## Table of crystals of space group I4/mmm that contain tungsten with their lattice parameter a, minimum optical phonon frequency, basal-plane product of resistivity and mean free path and c-axis Drude plasma energy

Below you'll find lattice parameter a, minimum optical phonon frequency, basal-plane product of resistivity and mean free path and c-axis Drude plasma energy for 13 crystals of space group I4/mmm that contain tungsten. These are calculated values (PBEsol, run in the unnamed plane-wave code).

| crystal | a (Å) | min. optical phonon at Γ (cm⁻¹) | basal-plane product of resistivity and mean free path (×10⁻¹⁶ Ω m²) | c-axis Drude plasma energy (eV) |
|---|---|---|---|---|
| NbW2 | 3.185 | 158.1 | 8.7 | 6.73 |
| CuRuW2 | 3.788 | 84.0 | 8.4 | 3.76 |
| Al3W2 | 3.323 | 113.2 | 11.3 | 4.04 |
| TaW2 | 3.184 | 162.4 | 9.2 | 6.53 |
| Nb2W3 | 3.185 | 105.0 | 7.4 | 6.77 |
| Pt2W | 3.339 | 75.6 | 28.9 | 1.96 |
| W2Mo3 | 3.138 | 108.8 | 6.8 | 7.97 |
| W2Mo | 3.142 | 149.5 | 7.5 | 7.82 |
| WMo2 | 3.137 | 161.8 | 6.8 | 8.17 |
| W2Ge3 | 3.235 | 90.5 | 12.1 | 4.71 |
| Pd2W | 3.285 | 110.1 | 34.5 | 1.93 |
| V2W | 3.025 | 210.5 | 4.5 | 6.67 |
| TiW2 | 3.140 | 157.0 | 5.4 | 4.67 |

Of all the crystals listed, WMo2 has the highest c-axis Drude plasma energy and Pd2W the lowest c-axis Drude plasma energy: 8.17 eV and 1.93 eV, respectively. Going up in c-axis Drude plasma energy, the lattice parameter a mostly goes down: a higher c-axis Drude plasma energy tends to come with a smaller lattice parameter a. One exception is NbW2 compared with TiW2: the c-axis Drude plasma energy of NbW2 is higher (6.73 eV against 4.67 eV), but its lattice parameter a is larger, at 3.185 Å against 3.140 Å. The mean c-axis Drude plasma energy is 7.99 eV among the 3 crystals that contain molybdenum and 4.78 eV among the remaining ones.